Computed defect formation energy, maximum shift of a host atom and outward shift of the neighbours of point defects in crystals that contain tellurium

The following table holds the defect formation energy, maximum shift of a host atom and outward shift of the neighbours of 20 point defects in crystals that contain tellurium. All values come from calculations with LDA in CP2K 2026.2.

| crystal | crystal structure | defect | defect formation energy (eV) | max. shift of a host atom (Å) | mean outward shift of neighbours (Å) |
|---|---|---|---|---|---|
| GeBi2Sb2Te7 | P3m1 | Bi-on-Sb antisite (site 1 of 2), cell of 36 atoms | -0.2 | 0.059 | 0.05 |
| Bi2Sb2Te5Se | Pm | Bi-on-Sb antisite (next to 1 Se and 5 Te), cell of 30 atoms | -0.2 | 0.080 | 0.05 |
| Sn4Te2SeS | P2/m | S-on-Se antisite, −1.5% biaxial strain in the (001) plane, cell of 32 atoms | -0.1 | 0.059 | -0.06 |
| CdPb3Te2Se2 | R-3m | Pb-on-Cd antisite, cell of 32 atoms | -0.1 | 0.108 | 0.11 |
| Sb2TeSeS | R3m | Se-on-S antisite, cell of 35 atoms | 0.2 | 0.052 | 0.05 |
| NiTe2 | CdI2 type | Ni vacancy, cell of 26 atoms | 0.5 | 0.125 | 0.12 |
| GeBiSb3Te7 | P3m1 | Sb-on-Te antisite (site 7 of 7), cell of 36 atoms | 0.5 | 0.114 | -0.11 |
| Ge2Sb2Te5 | P-3m1 | Sb-on-Te antisite (next to 6 Ge), cell of 36 atoms | 0.6 | 0.082 | -0.08 |
| Mo2TeSe3 | P3m1 | Te-on-Se antisite (site 3 of 3), cell of 24 atoms | 0.8 | 0.054 | 0.05 |
| SnTe2 | CdI2 type | Sn-on-Te antisite, cell of 27 atoms | 0.9 | 0.075 | -0.06 |
| BiSb3Te3Se3 | Cm | Se-on-Sb antisite (next to 3 Se and 3 Te), cell of 30 atoms | 1.1 | 0.225 | -0.06 |
| GaGe3BiTe6 | R3m | Te vacancy (site 2 of 6), cell of 32 atoms | 1.2 | 0.316 | 0.32 |
| BiSbTe2Se | R3m | Sb-on-Se antisite (6-fold site), cell of 30 atoms | 1.2 | 0.080 | 0.02 |
| BiSb3Te6 | Cm | Te vacancy (site 4 of 6), cell of 29 atoms | 1.2 | 0.092 | -0.03 |
| GeSb4Te7 | P-3m1 | Ge-on-Te antisite (site 4 of 4), cell of 36 atoms | 1.5 | 0.206 | -0.21 |
| GeBi2Te4 | R3m | Te vacancy (next to 3 Bi and 3 Ge), cell of 27 atoms | 1.9 | 0.192 | -0.08 |
| ZnCdTe2 | P3m1 | Zn vacancy, cell of 35 atoms | 2.1 | 0.347 | -0.15 |
| CdTe | I-4m2 | Te vacancy, +0.75% biaxial strain in the (001) plane, cell of 31 atoms | 2.7 | 0.893 | -0.13 |
| TiSnTe2S2 | P3m1 | S vacancy (next to 3 Ti), cell of 23 atoms | 3.6 | 0.351 | 0.35 |
| Mo2TeSe2S | P3m1 | Mo-on-S antisite, cell of 24 atoms | 5.6 | 0.170 | -0.12 |

The defect formation energy and the maximum shift of a host atom tend to move together: where the defect formation energy is higher, the maximum shift of a host atom is usually larger too. The Te-on-Se antisite in Mo2TeSe3 departs from this tendency. Its defect formation energy is higher than that of the Pb-on-Cd antisite in CdPb3Te2Se2 (0.8 eV against -0.1 eV), but its maximum shift of a host atom is smaller (0.054 Å against 0.108 Å). The 4 crystals that contain sulfur have a mean defect formation energy of 2.3 eV, and the others have one of 1.0 eV. The protocol considers neutral defects only and references their energies to the pure elements for the exchanged atoms.